Crystals of space group I-4m2: volume per atom, minimum optical phonon frequency and maximum zone-centre phonon frequency without LO shift

For 10 crystals of space group I-4m2, the volume per atom, minimum optical phonon frequency and maximum zone-centre phonon frequency without LO shift were calculated with PET-OMAD-S using UPET, and the results are given below.

| crystal | volume per atom (Å³) | min. optical phonon at Γ (cm⁻¹) | max. phonon at Γ, no LO shift (cm⁻¹) |
|---|---|---|---|
| ScSnSe2I | 32.4 | 23 | 253.00 |
| ZnCd2Te3 | 32.1 | 38 | 177.05 |
| GaSb2AsP2 | 25.6 | −29 | 332.29 |
| Mg2Zn2CdSe5 | 25.0 | 40 | 324.28 |
| InGeSbSe4 | 24.7 | −98 | 185.77 |
| BaMgAl3 | 24.5 | 108 | 318.89 |
| Al5SbAs2P2 | 23.0 | 60 | 418.17 |
| Zn4CdS5 | 20.2 | 52 | 328.50 |
| Al2InP2N | 17.7 | 56 | 482.71 |
| VGaO4 | 10.9 | −311 | 695.65 |

The largest volume per atom was found for ScSnSe2I, at 32.4 Å³. The smallest volume per atom belonged to VGaO4, at 10.9 Å³. A larger volume per atom generally went together with a lower maximum zone-centre phonon frequency without LO shift. Against this tendency, the maximum zone-centre phonon frequency without LO shift of GaSb2AsP2 (332.29 cm⁻¹) was higher than that of BaMgAl3 (318.89 cm⁻¹), even though its volume per atom was larger (25.6 Å³ against 24.5 Å³). The table gave phonon frequencies as computed, with imaginary frequencies written as negative values. Any negative entry therefore meant that the structure, as set up, was not stable.